### Table of change in volume per atom, density of states near the Fermi level and substitution energy: point defects in crystals that contain platinum

Using VASP and r2SCAN+D3(BJ), the change in volume per atom, density of states near the Fermi level and substitution energy were calculated for 12 point defects in crystals that contain platinum. The results are tabulated below.

| crystal | crystal structure | defect | change in volume (%) | DOS within 0.4 eV of the Fermi level (states/eV per atom) | substitution energy (eV) |
|---|---|---|---|---|---|
| Pt3Se5S | Cm | As-doped, cell of 27 atoms | -3.1 | 0.17 | 0.22 |
| Pt3Te2Se2S2 | P3m1 | N-doped, cell of 36 atoms | -2.2 | 0.24 | 3.52 |
| PtSeS | P-3m1 | In-doped, cell of 24 atoms | -0.5 | 0.21 | 0.02 |
| PtTeSe | P3m1 | Rh-doped, cell of 27 atoms | -0.4 | 0.25 | -0.34 |
| ZrPt2Se6 | P-3m1 | Ta-doped, cell of 36 atoms | -0.4 | 0.18 | 2.19 |
| Pt3TeSe5 | P3m1 | Al-doped, cell of 36 atoms | -0.2 | 0.18 | -1.39 |
| PtTeS | P-3m1 | Bi-doped, cell of 24 atoms | 0.4 | 0.40 | 0.20 |
| PdPtTeS | R3m | P-doped, cell of 28 atoms | 0.5 | 0.44 | -0.21 |
| TiPtTe2Se2 | P-3m1 | Al-doped, cell of 24 atoms | 1.1 | 0.49 | 0.11 |
| ZrPtSe2S2 | P3m1 | Br-doped, cell of 24 atoms | 1.3 | 0.20 | 0.27 |
| PtSnSe3S | P3m1 | Br-doped, cell of 24 atoms | 2.9 | 0.15 | 0.09 |
| PtSe2 | CdI2 type | In-doped, cell of 27 atoms | 3.2 | 0.21 | 0.18 |

Comparing the density of states near the Fermi level with the substitution energy across the table reveals no consistent pattern.

Each defect is neutral, and its energy is stated for atoms exchanged with the pure elements.